**Densities of states near the Fermi level of crystals that contain selenium**

Here we have calculated the densities of states near the Fermi level for 7 crystals that contain selenium, using PBEsol as the method and GPAW 26.7.0 as the program, and collected the results in a table. The values of mean atomic mass are not outcomes of the calculations but follow from the formula of each crystal.

| crystal | structure | DOS within 0.2 eV of the Fermi level (states/eV per atom) | mean atomic mass (u) |
|---|---|---|---|
| Cu3Se2 | P-42_1m | 0.813 | 69.72 |
| GeTeSe4 | Cmmm | 0.626 | 86.02 |
| Bi2TeSe | R-3m | 0.523 | 156.13 |
| Cd2Cu2SeS3 | Cm | 0.512 | 65.88 |
| RbIn3Se2 | P6/mmm | 0.339 | 97.98 |
| CdSnTeSe | R3m | 0.190 | 109.42 |
| Na2Mg2SeC | Pmm2 | 0.066 | 30.93 |

For these crystals, the density of states near the Fermi level varies without any clear link to the mean atomic mass. Of all the crystals listed, Cu3Se2 has the highest density of states near the Fermi level (0.813 states/eV per atom) and Na2Mg2SeC the lowest (0.066 states/eV per atom).